# Mean nearest-neighbour distance and density of states near the Fermi level for a set of films with (0001) faces

The following 17 films with (0001) faces were calculated with r2SCAN in VASP 6.6.1, and the table gives their mean nearest-neighbour distance and density of states near the Fermi level.

| crystal | crystal structure | film | mean nearest-neighbour distance (Å) | DOS within 0.2 eV of the Fermi level (states/eV per atom) |
|---|---|---|---|---|
| Hf(0001) | hcp | 7.5 Å | 3.0426 | 1.73 |
| Sc3Al(0001) | P6_3/mmc | 5.0 Å | 2.9688 | 1.44 |
| Ag3Sn(0001) | P6_3/mmc | 9.5 Å | 2.9255 | 0.27 |
| Ag(0001) | hcp | 9.5 Å | 2.8929 | 0.29 |
| AgAu2(0001) | CdI2 type | 14.1 Å | 2.8926 | 0.26 |
| LuAl3(0001) | P6_3/mmc | 9.2 Å | 2.8212 | 0.61 |
| LiZn3(0001) | P6_3/mmc | 6.4 Å | 2.7032 | 0.36 |
| Ir3W(0001) | P6_3/mmc | 8.8 Å | 2.6353 | 0.70 |
| Ga2InAu2(0001) | P6_3/mmc | 12.8 Å | 2.6272 | 0.35 |
| Cu3Sn(0001) | P6_3/mmc | 6.4 Å | 2.6201 | 0.39 |
| NbSi2(0001) | P6_422 | 6.6 Å | 2.5878 | 0.82 |
| WMo2(0001) | CdI2 type | 8.2 Å | 2.5829 | 0.78 |
| Li3Ga2(0001) | R-3m | 9.2 Å | 2.5711 | 0.45 |
| Al4CoIr2(0001) | R-3m | 19.9 Å | 2.4906 | 0.50 |
| TiNi3(0001) | P6_3/mmc | 10.3 Å | 2.4585 | 0.90 |
| Ni3S2(0001) | R32 | 7.0 Å | 2.2024 | 0.99 |
| Ti3N2(0001) | R-3c | 7.2 Å | 1.9825 | 0.74 |

In these data the mean nearest-neighbour distance is not a useful indicator of the density of states near the Fermi level. Hf(0001) has the highest density of states near the Fermi level in this set (1.73 states/eV per atom). The lowest value is that of AgAu2(0001) (0.26 states/eV per atom). A mean density of states near the Fermi level of 0.27 states/eV per atom is found for the 3 crystals that contain silver, and one of 0.77 states/eV per atom for the rest.